The table lists the gap between filled and empty levels and defect formation energy of 14 point defects in crystals that contain silicon, calculated with PBE in VASP.

```
crystal    crystal structure                                                                                defect  gap between filled and empty levels (eV)  defect formation energy (eV)
Si                  P6_3/mmc                                                      O interstitial, cell of 37 atoms                                     0.421                         -2.50
Si3Sn                   P3m1                                                   Si-on-Sn antisite, cell of 36 atoms                                     0.115                         -0.69
SiGe                    Pmma                                                     Li interstitial, cell of 33 atoms                                     0.000                          0.26
Mg8SiGe3               Pm-3m                                                   Si-on-Ge antisite, cell of 24 atoms                                     0.084                          0.35
Si4Ge3Sn                  Pm  Si vacancy (site 3 of 4), +0.75% biaxial strain in the (100) plane, cell of 31 atoms                                     0.000                          1.19
Si2TeS3                   C2                                             S vacancy (site 1 of 2), cell of 35 atoms                                     1.940                          2.07
Mg2SiGeO6                 R3                                                   Mg-on-Ge antisite, cell of 40 atoms                                     0.000                          2.26
SiGeSnN4                  Pm                                     Ge-on-Si antisite (site 1 of 2), cell of 28 atoms                                     1.497                          2.30
SiGe15                  P3m1                                           Ge vacancy (site 6 of 15), cell of 47 atoms                                     0.000                          2.46
Si10GeC                   Cm                                           Si vacancy (site 9 of 10), cell of 35 atoms                                     0.000                          2.99
SiC                   P6_3mc                                      C-on-Si antisite (site 2 of 2), cell of 32 atoms                                     1.476                          3.27
SiGeO4                   I-4                                                           O vacancy, cell of 29 atoms                                     4.255                          3.75
SiO2                  P6_322                                                          Si vacancy, cell of 35 atoms                                     0.162                          7.73
Si2GeN4                   Pm                                            Ge vacancy (site 2 of 2), cell of 27 atoms                                     0.000                          8.70
```

The data give no sign of a clear connection between defect formation energy and gap between filled and empty levels. The defects are neutral, and their energies refer to atoms exchanged with the pure elements.